Calculated band gap, density and mean nearest-neighbour distance for crystals that contain rubidium

For 14 crystals that contain rubidium, the band gap, density and mean nearest-neighbour distance were calculated with r2SCAN+D3(BJ) using VASP, and the table gives the results. The mean atomic mass is not a calculated result but follows from the formula.

```
crystal            structure  mean atomic mass (u)  band gap (eV)  density (g/cm³)  mean nearest-neighbour distance (Å)
RbN3                  P4/mmm                  31.9            4.2             2.78                                 1.65
RbNaF2                  R-3m                  36.6            6.7             3.71                                 2.47
Rb2CdCl2F2            P4/mmm                  56.0            4.1             3.53                                 2.57
Rb2CaH2Cl2            P4/mmm                  40.6            4.2             2.39                                 2.68
RbHg2AsSe              I-4m2                 128.1            0.0             6.33                                 2.77
RbCdCl3     cubic perovskite                  60.8            2.5             3.61                                 2.81
RbAu5                 P6/mmm                 178.4            0.0            13.72                                 2.88
RbCa2AsSe              I-4m2                  63.9            0.7             2.65                                 2.91
RbSnCl3     cubic perovskite                  62.1            0.8             3.12                                 2.97
RbHgBr3     cubic perovskite                 105.2            0.0             5.13                                 3.00
RbEuCl3     cubic perovskite                  68.8            0.5             3.32                                 3.01
RbK2Au3Sb2               R3m                 124.8            1.3             6.75                                 3.03
RbBi2            cubic Laves                 167.8            0.0             7.63                                 3.58
RbI                CsCl type                 106.2            4.2             4.18                                 3.80
```

Crystals with a higher mean atomic mass mostly have a larger mean nearest-neighbour distance as well. Compare RbHg2AsSe with RbSnCl3: the mean atomic mass is 128.1 u against 62.1 u, while the mean nearest-neighbour distance is 2.77 Å against 2.97 Å, so RbHg2AsSe has the smaller mean nearest-neighbour distance despite the higher mean atomic mass. RbAu5 is a further exception. Its mean atomic mass is higher than that of RbEuCl3 (178.4 u against 68.8 u), yet its mean nearest-neighbour distance is smaller than that of RbEuCl3 (2.88 Å against 3.01 Å). RbI has the largest mean nearest-neighbour distance, 3.80 Å, while RbN3 has the smallest, 1.65 Å.